## Results table: minimum direct gaps of crystals of space group Fm-3m

The table below lists the minimum direct gaps of 10 crystals of space group Fm-3m, calculated with r2SCAN in GPAW. The column for mean atomic mass follows from each formula and is not an output of the calculations.

| crystal | minimum direct gap (eV) | mean atomic mass (u) |
|---|---|---|
| Rb2SiF6 | 8.25 | 34.78 |
| HfTiSn2O6 | 2.16 | 55.98 |
| Ba2ZrTiO6 | 2.79 | 50.97 |
| Rb2GeF6 | 7.22 | 39.73 |
| Rb2AgBiBr6 | 2.68 | 96.72 |
| Rb2SnF6 | 6.58 | 44.85 |
| K3LaCl6 | 5.23 | 46.89 |
| Ba2ScNbS6 | 0.32 | 60.49 |
| Li6CdCl8 | 4.90 | 29.18 |
| HfTiGe2O6 | 2.05 | 46.76 |

Minimum direct gap and mean atomic mass tend to move in opposite directions here, with some exceptions. Against the tendency, Ba2ZrTiO6 shows a larger minimum direct gap than HfTiGe2O6 (2.79 eV vs. 2.05 eV), while its mean atomic mass is higher (50.97 u vs. 46.76 u). At the top of the minimum direct gap range sits Rb2SiF6 with 8.25 eV. At the bottom is Ba2ScNbS6 with 0.32 eV. Each step in Rb2SiF6 8.25 eV, Rb2GeF6 7.22 eV, Rb2SnF6 6.58 eV swaps one element for a heavier member of the same group, and each step lowers the minimum direct gap. Averaged over the 3 crystals that contain fluorine, the minimum direct gap is 7.35 eV, against 2.88 eV for the rest.